### Crystals of three elements: band gaps

Below are band gaps of 10 crystals of three elements. The values come from LDA calculations run in VASP. The crystal structures used here had been relaxed with PBE+D3(BJ). Mean atomic mass is not a calculated result. It follows from the formula.

```
crystal   structure  mean atomic mass (u)  band gap (eV)
HfTiI8           P2                   124          0.908
TaPt3Se8       P2/m                   116          0.000
Sn3Se5S          R3                    87          0.327
Sn4Se5S3       P3m1                    80          0.000
Hg2GeO4        Fddd                    77          1.082
NbW3S8     P6_3/mmc                    75          0.000
Hf3VS8         P2/m                    70          0.000
MoSeS            Pm                    69          0.596
WMoS4            Cm                    68          0.756
TaMoS4           Pm                    68          0.000
```

For the 7 crystals that contain sulfur, the mean band gap comes to 0.240 eV. The other crystals give 0.663 eV. Sorting by band gap gives no recognisable pattern in mean atomic mass. LDA tends to give band gaps below the measured values.